# A comparison of density of states near the Fermi level and Fermi velocity across crystals of two elements

This table summarises the density of states near the Fermi level and Fermi velocity of 11 crystals of two elements. The values are not measured but were calculated with r2SCAN in VASP 6.6.1. Relaxation of the crystal structures was carried out in advance with PBEsol. Unlike the other quantities, the mean atomic mass is not calculated but derived from the chemical formula.

```
crystal,structure,DOS within 0.2 eV of the Fermi level (states/eV per atom),mean atomic mass (u),mean Fermi velocity (×10⁵ m/s)
TiCu,NiAs type,1.06,55.7,3.07
Ta3Zn,Pmm2,0.82,152.1,3.17
ZrNb,P2_1/m,1.33,92.1,3.34
CoNi2,CdI2 type,1.00,58.8,3.60
MnFe2,Fmmm,0.77,55.5,3.64
TaAl2,P6/mmm,0.64,78.3,4.08
ScIr3,Cu3Au type,0.96,155.4,4.16
NbCu,R-3m,0.82,78.2,5.67
LuAu2,I4/mmm,0.30,189.6,7.38
SiC,WC type,0.26,20.0,11.38
InCd3,Immm,0.29,113.0,13.25
```

The table shows a broad inverse tendency: where the Fermi velocity is higher, the density of states near the Fermi level is usually lower. CoNi2 departs from this tendency. Its Fermi velocity is higher than that of Ta3Zn (3.60 ×10⁵ m/s against 3.17 ×10⁵ m/s), yet its density of states near the Fermi level is higher (1.00 states/eV per atom against 0.82 states/eV per atom).